The bulk modulus, band gap and Young's modulus of some crystals of space group P-43m that contain nitrogen

Below are 8 crystals of space group P-43m that contain nitrogen. Their bulk modulus, band gap and Young's modulus come from calculations with PBEsol in VASP 6.6.1.

```
crystal    bulk modulus (GPa)  band gap (eV)  Young's modulus (GPa)
H4BrN                      24           4.21                  32.59
Mg4HfN4                   137           2.35                 190.44
LuSc3N4                   144           2.21                 116.38
AlIn3N4                   150           0.49                 169.74
Y3GaN4                    125           0.36                  86.95
Li4Zn4PN3                 103           0.00                 148.10
Al4PN3                    156           0.00                 208.98
Ga4As3N                    84           0.00                 112.00
```

There is a trend in the table. Crystals with a higher bulk modulus tend to have a higher Young's modulus. LuSc3N4 and Mg4HfN4 go against this trend. The bulk modulus of LuSc3N4 is higher (144 GPa against 137 GPa). But its Young's modulus is lower (116.38 GPa against 190.44 GPa). In the table, the bulk modulus ranges from 24 GPa for H4BrN to 156 GPa for Al4PN3. So Al4PN3 has the highest bulk modulus and H4BrN the lowest bulk modulus.

Band gaps from PBEsol are usually smaller than measured ones.